We calculated the distance to the site's neighbours, maximum gap near the Fermi level and change in volume per atom of 10 point defects in crystals that contain gold with r2SCAN, using the unnamed plane-wave code. The results are listed below.

```
crystal    crystal structure                      defect  mean distance to neighbours (Å)  max. gap near the Fermi level (eV)  change in volume (%)
AuO                   P2_1/c   N-doped, cell of 32 atoms                             1.97                                0.20                  0.42
ScAuSn          half-Heusler                       25% Y                             2.89                                0.23                  2.88
Ca2AuN                  Cmcm                    12.5% Ti                             1.86                                0.28                 -3.08
RbAu               CsCl type                    12.5% Ba                             3.36                                0.36                 -1.07
La3Au3Bi4              I-43d  Se-doped, cell of 40 atoms                             2.95                                0.52                 -0.25
BaAu2SnS4             C222_1  Pb-doped, cell of 32 atoms                             2.57                                0.62                  0.37
Cs2CuAuO2               C2/m  Pb-doped, cell of 36 atoms                             2.24                                0.64                  2.03
AuPS4                    I-4  Hg-doped, cell of 24 atoms                             2.57                                0.97                  3.00
KAuS                    Cmcm   N-doped, cell of 24 atoms                             2.00                                1.19                 -1.12
Y2AgAuO4               P-6m2  Sn-doped, cell of 32 atoms                             2.17                                1.25                 -0.85
```

The change in volume per atom does not follow the maximum gap near the Fermi level in any clear way here. Sn-doped Y2AgAuO4 has the largest maximum gap near the Fermi level in the table, 1.25 eV, and N-doped AuO has the smallest maximum gap near the Fermi level, 0.20 eV. Averaged over the 3 crystals that contain sulfur, the maximum gap near the Fermi level is 0.93 eV. For the rest it is 0.50 eV.